Results for crystals of three elements: minimum direct gap and formation energy

We look at 13 crystals of three elements in this table. The minimum direct gap and formation energy were calculated with PBEsol, using ABINIT 10.8.3.

```
crystal   structure  minimum direct gap (eV)  formation energy (eV/atom)
Y3TaO7       C222_1                    3.800                      -3.508
TiSiO4          I-4                    4.372                      -2.946
Al3InO6         R-3                    3.771                      -2.666
HfSnO4         Cmmm                    2.320                      -2.634
Li4SiO4         P-1                    5.113                      -2.426
MgZnO2         R-3m                    2.966                      -2.071
GaCuO2         R-3m                    1.626                      -1.372
Al5Ga3N8         Pm                    3.200                      -1.178
LiAgCl2        R-3m                    2.899                      -1.139
AlGa2N3      P6_3mc                    2.488                      -0.917
ZrSnSe4         I-4                    1.062                      -0.577
AlInP2          R3m                    1.530                      -0.365
ZnGa2Te4        I-4                    1.099                      -0.330
```

ZnGa2Te4 has the highest formation energy in the table, at -0.330 eV/atom. Y3TaO7 has the lowest formation energy, at -3.508 eV/atom. In most cases a larger minimum direct gap goes with a lower formation energy. Take Al5Ga3N8 and HfSnO4. The minimum direct gap of Al5Ga3N8 is larger, 3.200 eV against 2.320 eV. But its formation energy is higher, -1.178 eV/atom against -2.634 eV/atom.